### Computed net spin moment per atom and density of states near the Fermi level of films with (0001) faces

All values in the table come from LDA (VWN) calculations in FLEUR, and they cover the net spin moment per atom and density of states near the Fermi level of 6 films with (0001) faces. For the geometries, I used structures relaxed with PBE.

| crystal | crystal structure | film | net moment per atom (μB) | DOS within 0.2 eV of the Fermi level (states/eV per atom) |
|---|---|---|---|---|
| NiRhIr(0001) | – | 13 Å, Rh at the surface | 0.295 | 1.708 |
| Co5Ir2(0001) | – | 14 Å, Ir at the surface | 1.202 | 1.100 |
| TbY2(0001) | – | 9 Å, Y at the surface | 2.183 | 4.271 |
| NiIr2(0001) | – | 13 Å, Ir at the surface | 0.000 | 1.670 |
| NiPdIr(0001) | – | 13 Å, Pd at the surface | 0.145 | 1.495 |
| Co(0001) | hcp | 10.1 Å | 1.666 | 1.021 |

Between the net spin moment per atom and the density of states near the Fermi level there is no clear connection in these results.